The table below gives the lattice parameter c, minimum optical phonon frequency and maximum zone-centre phonon frequency without LO shift of 7 crystals of space group P2/m that contain gold, calculated with SevenNet-l3i5 in SevenNet.

| crystal | c (Å) | min. optical phonon at Γ (cm⁻¹) | max. phonon at Γ, no LO shift (cm⁻¹) |
|---|---|---|---|
| CuAgAu2Sn4 | 7.55 | 30.54 | 162 |
| In4Ni7Au | 7.50 | 17.66 | 224 |
| Cu3AuSn4 | 7.37 | 28.76 | 191 |
| CoCuAu2Sn4 | 7.31 | 36.30 | 181 |
| Ni2CuAuSn4 | 7.16 | 38.50 | 224 |
| Ni3AuSn4 | 7.14 | 37.61 | 235 |
| AlAuSb4O12 | 5.26 | 25.41 | 645 |

On the whole, the lattice parameter c and the maximum zone-centre phonon frequency without LO shift move in opposite directions: a larger lattice parameter c mostly goes with a lower maximum zone-centre phonon frequency without LO shift. Compare In4Ni7Au with CoCuAu2Sn4: the lattice parameter c is 7.50 Å for In4Ni7Au and 7.31 Å for CoCuAu2Sn4, so In4Ni7Au has the larger lattice parameter c. Its maximum zone-centre phonon frequency without LO shift, however, is higher, 224 cm⁻¹ against 181 cm⁻¹.